# Crystals with the cubic Laves structure: lattice parameter a and density

This covers 13 crystals with the cubic Laves structure. The lattice parameter a and density in the table were all obtained from PBEsol calculations in VASP.

| crystal | a (Å) | density (g/cm³) |
|---|---|---|
| Li2La | 8.47 | 3.3 |
| TaRu2 | 7.13 | 14.0 |
| LaAg2 | 8.09 | 8.9 |
| SrLi2 | 9.09 | 1.8 |
| GdFe2 | 7.13 | 9.9 |
| ThRh2 | 7.55 | 13.5 |
| Ir2W | 7.15 | 20.6 |
| NaBi2 | 9.30 | 7.3 |
| SrAl2 | 8.20 | 3.4 |
| YIr2 | 7.50 | 14.9 |
| Au2As | 7.67 | 13.8 |
| CaLi2 | 8.67 | 1.1 |
| TiCo2 | 6.54 | 7.9 |

At the top end for lattice parameter a is NaBi2 with 9.30 Å. At the bottom is TiCo2 with 6.54 Å. Going up in lattice parameter a, the density mostly goes down: a larger lattice parameter a tends to come with a lower density. One exception is YIr2 compared with TiCo2: the lattice parameter a of YIr2 is larger (7.50 Å against 6.54 Å), but its density is higher, at 14.9 g/cm³ against 7.9 g/cm³. For the 3 crystals that contain lithium, the mean lattice parameter a is 8.74 Å. For all the others it is 7.63 Å. A similar lattice parameter a doesn't mean a similar density here. GdFe2 and Ir2W have 7.13 Å and 7.15 Å, but 9.9 g/cm³ and 20.6 g/cm³.